**Crystals that contain indium: calculated minimum optical phonon frequency, longitudinal speed of sound and elastic constant C13**

Below are 9 crystals that contain indium with their minimum optical phonon frequency, longitudinal speed of sound and elastic constant C13, as calculated using VASP 6.6.1 with PBE.

```
crystal            min. optical phonon at Γ (cm⁻¹)  longitudinal speed of sound (km/s)  C13 (GPa)
Ga2InSb3 (P6_3mc)                               25                                 3.7         20
Al4InSb5 (R3m)                                  31                                 4.3         24
MgIn3 (P4/mmm)                                  34                                 2.9         29
Ga2InAs2P (P3m1)                                45                                 4.7         29
AlInS3 (R32)                                    82                                 5.7         49
ScGaIn2O6 (P-6m2)                               75                                 6.5        101
GaInN2 (P-4m2)                                 143                                 6.1        114
ScAl2InN4 (P-42m)                              167                                 7.6        130
InAlN2 (P4/mmm)                               -163                                 7.6        140
```

Splitting the table, the 3 crystals that contain nitrogen average 7.1 km/s in longitudinal speed of sound, while the remaining ones average 4.6 km/s. Where longitudinal speed of sound is higher, elastic constant C13 is usually higher too. Against the tendency, Al4InSb5 shows a higher longitudinal speed of sound than MgIn3 (4.3 km/s vs. 2.9 km/s), while its elastic constant C13 is lower (24 GPa vs. 29 GPa). Reading the table: phonon frequencies listed as negative are imaginary frequencies. Where one appears, the structure is not stable in this form.